**Computed electron–phonon coupling constant and Drude plasma energy across crystals that contain tellurium**

The table below lists the electron–phonon coupling constant and Drude plasma energy of 12 crystals that contain tellurium, all calculated with r2SCAN in the unnamed plane-wave code.

```
crystal,structure,electron–phonon coupling λ,Drude plasma energy (eV)
PdTeSe,P3m1,0.48,4.700
Sc2AsTe,R-3m,0.26,3.751
PtTeSe,P3m1,0.31,2.473
Sc2TeSe,R-3m,0.49,2.987
GaTe,rock salt,0.77,7.634
PdTe,NiAs type,0.75,5.645
PdPtTe4,P-3m1,0.46,4.395
NiTeSe,P3m1,0.38,4.350
InTe,rock salt,0.80,6.617
ScTe,NiAs type,0.35,3.131
LaTe,rock salt,0.50,4.943
CoTe2,CdI2 type,0.49,4.461
```

There is a rough trend that the Drude plasma energy is higher where the electron–phonon coupling constant is larger. Sc2TeSe and NiTeSe go the other way. Although the electron–phonon coupling constant of Sc2TeSe (0.49) is larger than that of NiTeSe (0.38), the Drude plasma energy of Sc2TeSe (2.987 eV) is lower than that of NiTeSe (4.350 eV). Replacing one element by the next one down its group does not shift the electron–phonon coupling constant consistently (NiTeSe 0.38, PdTeSe 0.48, PtTeSe 0.31). The largest electron–phonon coupling constant in the table belongs to InTe (0.80), the smallest electron–phonon coupling constant to Sc2AsTe (0.26).